Below you'll find maximum shift of a host atom and outward shift of the neighbours for 11 point defects in crystals that contain lithium. These are calculated values. I used VASP with PBEsol.

| crystal | crystal structure | defect | max. shift of a host atom (Å) | mean outward shift of neighbours (Å) |
|---|---|---|---|---|
| LiCo3O6 | C2/m | Co vacancy (site 2 of 2), cell of 29 atoms | 1.67 | 0.15 |
| Li2AlFeO4 | Pmn2_1 | O vacancy (site 1 of 3), cell of 31 atoms | 1.05 | 0.49 |
| Li4CdP2 | R-3m | Li vacancy (6-fold site), cell of 27 atoms | 0.25 | −0.08 |
| Li2MgPb | P6_3/mmc | Mg vacancy, cell of 23 atoms | 0.25 | −0.15 |
| CaLiN | Pnma | Ca-on-Li antisite, cell of 24 atoms | 0.21 | 0.09 |
| LiFeAs | P4/nmm | Fe vacancy, cell of 23 atoms | 0.13 | −0.09 |
| LiAlO2 | R-3m | Li vacancy, cell of 51 atoms | 0.09 | 0.05 |
| Li5AlAgSn | R3m | Ag-on-Sn antisite, cell of 32 atoms | 0.08 | 0.00 |
| Li3ClO | Pm-3m | O vacancy, cell of 39 atoms | 0.06 | 0.06 |
| LiZnP | half-Heusler | Li-on-Zn antisite, cell of 24 atoms | 0.04 | 0.03 |
| LiPd2Ge | Heusler | Ge vacancy, cell of 31 atoms | 0.03 | 0.00 |

For maximum shift of a host atom, the Co vacancy in LiCo3O6 is at the top with 1.67 Å. The Ge vacancy in LiPd2Ge is at the bottom with 0.03 Å. I looked for a relation between outward shift of the neighbours and maximum shift of a host atom. In this table there isn't a clear one. The mean maximum shift of a host atom is 0.72 Å for the 4 crystals that contain oxygen. For all others it is 0.14 Å.